The table lists the mean nearest-neighbour distance, minimum optical phonon frequency, bulk modulus and Young's modulus of 13 crystals of space group Cm, calculated with MACE-MPA-0+D3(BJ) in MACE 0.3.16.

| crystal | mean nearest-neighbour distance (Å) | min. optical phonon at Γ (cm⁻¹) | bulk modulus (GPa) | Young's modulus (GPa) |
|---|---|---|---|---|
| TaNb2P3 | 2.4864 | 100.4 | 263.23 | 336.0 |
| Mg2Al3GaO8 | 1.9068 | 132.6 | 177.02 | 163.6 |
| Al5GaAs4P2 | 2.3961 | 83.0 | 91.14 | 100.6 |
| MgZnCdO3 | 2.0130 | 81.5 | 110.40 | 84.8 |
| NbReWS6 | 2.4113 | 82.1 | 58.20 | 77.8 |
| Al3Ga2Sb2As3 | 2.4920 | 53.2 | 67.93 | 77.4 |
| In7As2P3N2 | 2.4023 | 45.2 | 74.24 | 71.5 |
| Y4S5O | 2.5285 | 72.0 | 75.19 | 66.3 |
| MgSn5O6 | 2.1330 | 44.9 | 48.75 | 43.9 |
| Bi3SbTe5Se | 3.0227 | 38.6 | 34.86 | 42.6 |
| In3BiTe5Se | 2.9127 | 19.9 | 36.73 | 33.8 |
| Ca4TeSe3 | 2.8628 | 28.2 | 31.57 | 15.1 |
| Bi2I3Br3 | 2.9639 | 32.3 | 7.55 | 11.2 |

The mean nearest-neighbour distance is largest for Bi3SbTe5Se, at 3.0227 Å, and smallest for Mg2Al3GaO8, at 1.9068 Å. Crystals with a larger mean nearest-neighbour distance tend to have a lower Young's modulus. Exceptions exist. One is TaNb2P3, whose mean nearest-neighbour distance of 2.4864 Å is larger than the 2.1330 Å of MgSn5O6, while its Young's modulus of 336.0 GPa is higher than the 43.9 GPa of MgSn5O6. The same kind of exception is seen for Bi3SbTe5Se relative to Ca4TeSe3. The mean nearest-neighbour distance of Bi3SbTe5Se is larger at 3.0227 Å versus 2.8628 Å, yet its Young's modulus of 42.6 GPa is higher than the 15.1 GPa found for Ca4TeSe3.